This page gives calculated elastic constant C44, mean nearest-neighbour distance and shear modulus for 7 crystals of space group Fd-3m. The calculations were done in VASP at the r2SCAN level.

<table>
<tr><th>crystal</th><th>C44 (GPa)</th><th>mean nearest-neighbour distance (Å)</th><th>shear modulus (GPa)</th></tr>
<tr><td>TaW</td><td>69.00</td><td>2.80</td><td>78.2</td></tr>
<tr><td>MnO2</td><td>95.15</td><td>1.91</td><td>75.4</td></tr>
<tr><td>NbW</td><td>55.44</td><td>2.79</td><td>73.2</td></tr>
<tr><td>WS2</td><td>58.05</td><td>2.42</td><td>54.7</td></tr>
<tr><td>TiS2</td><td>41.89</td><td>2.43</td><td>34.0</td></tr>
<tr><td>ZrS2</td><td>38.08</td><td>2.57</td><td>30.1</td></tr>
<tr><td>SnTe2</td><td>11.47</td><td>2.97</td><td>11.1</td></tr>
</table>

On the whole, the elastic constant C44 and the shear modulus go up together: a higher elastic constant C44 tends to come with a higher shear modulus. MnO2 and TaW go the other way. Although the elastic constant C44 of MnO2 (95.15 GPa) is higher than that of TaW (69.00 GPa), the shear modulus of MnO2 (75.4 GPa) is lower than that of TaW (78.2 GPa).